The minimum direct gap, electron affinity and ionisation energy of 6 films with (100) faces that contain oxygen were computed with RPBE. VASP was used for all runs, and the table shows the results. Relaxation of the structures was done earlier, with PBE.

| crystal | crystal structure | film | minimum direct gap (eV) | electron affinity (eV) | ionisation energy (eV) |
|---|---|---|---|---|---|
| SiGeO4(100) | Cmmm | 15.3 Å | 2.6 | 5.244 | 7.8 |
| Al2O3(100) | C2/m | 5.8 Å | 4.2 | 2.631 | 6.8 |
| SnO2(100) | P4_2/nmc | 7.2 Å | 0.6 | 6.183 | 6.6 |
| HfO2(100) | P4_2/nmc | 3.6 Å | 3.9 | 2.103 | 6.0 |
| LaCuSO(100) | P4/nmm | 4.0 Å | 1.4 | 2.751 | 4.1 |
| CuBiSeO(100) | P4/nmm | 7.9 Å | 0.6 | 3.600 | 4.1 |

SnO2(100) has the largest electron affinity in the table, 6.183 eV. HfO2(100) has the smallest, 2.103 eV. As a tendency, the minimum direct gap is smaller in crystals whose electron affinity is larger. An exception to the trend: SiGeO4(100) has a larger electron affinity than LaCuSO(100) (5.244 eV against 2.751 eV), but a larger minimum direct gap (2.6 eV against 1.4 eV).